### Crystals that contain antimony: band gaps

This table gives calculated values of the band gaps for 8 crystals that contain antimony, obtained with r2SCAN+D3(BJ) in VASP 6.6.1. The structures were not relaxed with the method used here but were obtained earlier with LDA. The mean atomic masses are determined by the formulas, not by the calculations.

```
crystal      structure  mean atomic mass (u)  band gap (eV)
AlGa3SbP3         Pmm2                    56          1.080
AlGa3Sb4            Cm                    90          0.549
BiSb3Te4S2          Cm                   115          0.249
AlGa3SbAs3        Pmm2                    73          0.887
Ga3In2AuSb6       P3m1                   114          0.000
AgAuSb2           Cmmm                   137          0.000
AlIn6Sb7         I-4m2                   112          0.536
GaInSbAs           R3m                    95          0.000
```

Crystals with a higher mean atomic mass tend to have a smaller band gap. The tendency does not hold for BiSb3Te4S2 and GaInSbAs. The mean atomic mass of BiSb3Te4S2, 115 u, is higher than that of GaInSbAs, 95 u, but its band gap, 0.249 eV, is larger than the 0.000 eV of GaInSbAs. Similar mean atomic masses do not imply similar band gaps. Ga3In2AuSb6 has a mean atomic mass of 114 u and AlIn6Sb7 one of 112 u, yet their band gaps are 0.000 eV and 0.536 eV.